Outward shift of the neighbours and density of states near the Fermi level across titanium vacancies

Table of outward shift of the neighbours and density of states near the Fermi level for 9 titanium vacancies. The calculations were done in the unnamed code with r2SCAN.

| crystal | crystal structure | defect | mean outward shift of neighbours (Å) | DOS within 0.4 eV of the Fermi level (states/eV per atom) |
|---|---|---|---|---|
| Ti2N | P4_2/mnm | Ti vacancy, cell of 23 atoms | 0.029 | 0.556 |
| HfTi7N4 | Amm2 | Ti vacancy (site 3 of 4), cell of 23 atoms | 0.038 | 0.549 |
| Ti4HgPbC2 | P-6m2 | Ti vacancy (site 1 of 2), cell of 31 atoms | 0.101 | 0.486 |
| TiPdSi2 | Pmc2_1 | Ti vacancy, cell of 31 atoms | -0.059 | 0.423 |
| Hf2Ti2NbN5 | R3m | Ti vacancy (site 2 of 2), cell of 39 atoms | 0.068 | 0.344 |
| Zr2HfTi3N6 | Cm | Ti vacancy (site 1 of 3), cell of 35 atoms | 0.093 | 0.330 |
| HfTi5W2C8 | C2/m | Ti vacancy (site 3 of 3), cell of 31 atoms | 0.099 | 0.286 |
| ZrTi3Si8 | Amm2 | Ti vacancy (site 2 of 2), cell of 35 atoms | -0.089 | 0.252 |
| Hf4TiC5 | R-3m | Ti vacancy, cell of 39 atoms | 0.088 | 0.236 |

The Ti vacancy in Ti2N comes out with the highest density of states near the Fermi level, 0.556 states/eV per atom. The lowest density of states near the Fermi level belongs to the Ti vacancy in Hf4TiC5, at 0.236 states/eV per atom. We see no clear connection between outward shift of the neighbours and density of states near the Fermi level for these crystals. Splitting the table: the 4 crystals that contain nitrogen average 0.445 states/eV per atom in density of states near the Fermi level, the rest 0.337 states/eV per atom.